# Computed volume per atom, density and formation energy for crystals that contain tin

The table below lists the volume per atom, density and formation energy of 18 crystals that contain tin, all calculated with PBEsol in VASP 6.6.1.

| crystal | volume per atom (Å³) | density (g/cm³) | formation energy (eV/atom) |
|---|---|---|---|
| ZrSnS4 (Cmmm) | 22.82 | 4.1 | -0.871 |
| ZnSnAsP (P3m1) | 23.62 | 5.1 | -0.125 |
| NiAg2Sn (P3m1) | 16.94 | 9.6 | 0.135 |
| Ge5SnN8 (R-3m) | 10.50 | 6.7 | -0.063 |
| Ag2Au3Pd4Sn3 (P-3m1) | 17.15 | 12.8 | -0.277 |
| GeSn (F222) | 22.78 | 7.0 | 0.096 |
| Si5Sn3C4 (P3m1) | 16.00 | 4.7 | 0.511 |
| Cu2AgSn (Pmmn) | 15.31 | 9.6 | 0.010 |
| Zn3CdSn2O8 (Imm2) | 12.27 | 6.5 | -1.539 |
| Ti2SnP (P6_3/mmc) | 17.53 | 5.8 | -0.872 |
| Pr2SnPb2 (P4/mbm) | 29.77 | 9.1 | -0.444 |
| LaSn3 (Cu3Au type) | 26.48 | 7.8 | -0.654 |
| Sr2RuSnO6 (Fm-3m) | 12.75 | 6.4 | -2.043 |
| Cu2AuSn (Pmmn) | 15.41 | 11.9 | -0.059 |
| GeSnBi2Te5 (P1) | 32.33 | 7.1 | -0.156 |
| In3CuSn (Cm) | 22.74 | 7.7 | 0.061 |
| SnPbPBr (P2/m) | 27.46 | 6.6 | -0.363 |
| ZrRh2Sn (Heusler) | 16.77 | 10.3 | -0.767 |

The volume per atom ranges from 10.50 Å³ for Ge5SnN8 to 32.33 Å³ for GeSnBi2Te5. The density and the volume per atom do not appear to be related in any systematic way here.

Throughout, the density is calculated as the mean atomic mass over the volume per atom. For masses in u and volumes in Å³, a factor of 1.6605 converts this to g/cm³. Although their density is nearly identical, 7.0 g/cm³ for GeSn and 7.1 g/cm³ for GeSnBi2Te5, the two differ clearly in volume per atom, with 22.78 Å³ and 32.33 Å³.